The table lists the maximum atomic spin moment, change in volume per atom and density of states near the Fermi level of 8 point defects in crystals that contain boron, all calculated with PBEsol in the unnamed plane-wave code.

```json
[
  {"crystal": "FeNiB2", "crystal structure": "I-4m2", "defect": "25% Cu", "max. spin moment of an atom (μB)": 0.621, "change in volume (%)": 0.849, "DOS within 0.4 eV of the Fermi level (states/eV per atom)": 0.54},
  {"crystal": "Co2B", "crystal structure": "I4/mcm", "defect": "25% P", "max. spin moment of an atom (μB)": 0.821, "change in volume (%)": 5.410, "DOS within 0.4 eV of the Fermi level (states/eV per atom)": 1.06},
  {"crystal": "Co3NiB2", "crystal structure": "Cmmm", "defect": "16.7% Pt", "max. spin moment of an atom (μB)": 0.946, "change in volume (%)": 5.872, "DOS within 0.4 eV of the Fermi level (states/eV per atom)": 0.97},
  {"crystal": "Fe2B", "crystal structure": "I4/mcm", "defect": "6.25% Mn", "max. spin moment of an atom (μB)": 1.696, "change in volume (%)": -0.336, "DOS within 0.4 eV of the Fermi level (states/eV per atom)": 0.90},
  {"crystal": "Fe5SiB2", "crystal structure": "I4/mcm", "defect": "Ge-doped, cell of 32 atoms", "max. spin moment of an atom (μB)": 1.901, "change in volume (%)": 0.975, "DOS within 0.4 eV of the Fermi level (states/eV per atom)": 0.91},
  {"crystal": "FeCoB", "crystal structure": "Ima2", "defect": "12.5% C", "max. spin moment of an atom (μB)": 1.907, "change in volume (%)": -0.283, "DOS within 0.4 eV of the Fermi level (states/eV per atom)": 0.83},
  {"crystal": "MnB2", "crystal structure": "P6/mmm", "defect": "N-doped, cell of 24 atoms", "max. spin moment of an atom (μB)": 2.115, "change in volume (%)": 0.710, "DOS within 0.4 eV of the Fermi level (states/eV per atom)": 0.37},
  {"crystal": "CoNiB", "crystal structure": "Ima2", "defect": "25% Mn", "max. spin moment of an atom (μB)": 2.250, "change in volume (%)": 1.885, "DOS within 0.4 eV of the Fermi level (states/eV per atom)": 0.90}
]
```

As the change in volume per atom grows, the density of states near the Fermi level tends to grow with it, though not in every case. FeNiB2 with 25% Cu and Fe2B with 6.25% Mn go against this tendency. FeNiB2 with 25% Cu has the larger change in volume per atom (0.849 % against -0.336 %), yet its density of states near the Fermi level, 0.54 states/eV per atom, is lower than that of Fe2B with 6.25% Mn, 0.90 states/eV per atom. Co3NiB2 with 16.7% Pt reaches the largest change in volume per atom in the table (5.872 %), while Fe2B with 6.25% Mn has the smallest (-0.336 %).